Calculated Young's modulus and elastic constant C44 of crystals that contain aluminium

For 8 crystals that contain aluminium, the Young's modulus and elastic constant C44 given below were obtained from SevenNet-l3i5+D3(BJ) calculations performed with SevenNet 0.13.0.

```
crystal    structure  Young's modulus (GPa)  C44 (GPa)
Zn2Al2Se5      P-3m1                     45       11.8
AlIn3P4         P3m1                     86       28.1
Al5As3P2         R3m                     91       29.6
ZnAlTlO4         R3m                    121       42.4
AlInCu2O4      P-3m1                    132       25.2
AlIn3N4         P3m1                    151       48.8
ScAl2InO6      P-3m1                    240      121.7
ScAlO3           R32                    258       97.2
```

- The highest Young's modulus in the table is that of ScAlO3, at 258 GPa, whereas Zn2Al2Se5, at 45 GPa, has the lowest.
- Crystals with a higher Young's modulus tend to have a higher elastic constant C44 as well.
- An exception is AlInCu2O4: its Young's modulus (132 GPa) is higher than that of Al5As3P2 (91 GPa), yet its elastic constant C44 (25.2 GPa) is lower than that of Al5As3P2 (29.6 GPa).

Calculations of this kind do not establish whether all of these crystals can be made, and some of them exist only on paper.